**Computed band gaps for crystals of space group Cmc2_1**

Using the unnamed code, the band gaps were calculated at the HISS level for 8 crystals of space group Cmc2_1, and the values are summarised in the following table. The geometries were taken from earlier relaxations performed with HSE06. It should be borne in mind that the mean atomic mass is determined by the formula and not by the calculations.

| crystal | band gap (eV) | mean atomic mass (u) |
|---|---|---|
| Cu2SiS3 | 2.98 | 42 |
| Sr2ZnAsP | 1.54 | 69 |
| Sr2MgSb2 | 1.62 | 89 |
| Mg2CdSeS2 | 3.87 | 51 |
| Zn2GaNO2 | 3.45 | 41 |
| Ag2SiSe3 | 2.03 | 80 |
| CdHg2Se2S | 0.97 | 117 |
| TaZn2N3 | 4.15 | 59 |

At 4.15 eV, the band gap of TaZn2N3 is the largest in the set. The smallest value, 0.97 eV, belongs to CdHg2Se2S. Crystals with a higher mean atomic mass generally have a smaller band gap. TaZn2N3 and Cu2SiS3 depart from this pattern: with 59 u against 42 u, TaZn2N3 has the higher mean atomic mass, yet its band gap of 4.15 eV is larger than the 2.98 eV found for Cu2SiS3.